**Crystals that contain germanium: minimum direct gaps**

Here we consider 11 crystals that contain germanium and report their minimum direct gaps, which were calculated at the RPBE level with GPAW 26.7.0. The crystal structures entering these calculations had been relaxed with PBE in a prior step. The mean atomic mass listed in the table follows from the formula alone and was not computed.

```
crystal	structure	minimum direct gap (eV)	mean atomic mass (u)
Si4Ge5Sn	Imm2	0.4	59
Sc2Ge3Te3Se3	C2/m	0.6	84
GeSnO4	Pmn2_1	0.8	43
GeO2	rutile	1.2	35
Si2GeSnO8	P3	2.9	31
Si3Ge3N8	R3	3.0	30
Li2Sc2SiGe3O12	P1	4.1	27
SiGeO4	C222_1	4.4	27
SiGeO4	P6_3	4.4	27
SiGeO4	P2_1	4.5	27
Si2GeO6	C2	4.9	25
```

In most cases, a crystal with a higher mean atomic mass than another has a smaller minimum direct gap. Not every pair follows this pattern. Although Sc2Ge3Te3Se3 has a higher mean atomic mass than Si4Ge5Sn, 84 u versus 59 u, its minimum direct gap of 0.6 eV is larger than that of Si4Ge5Sn, which is 0.4 eV.

The mean minimum direct gap is 3.6 eV among the 8 crystals that contain silicon and 0.9 eV among the remaining ones. The largest minimum direct gap in the table belongs to Si2GeO6 (4.9 eV), and the smallest to Si4Ge5Sn (0.4 eV).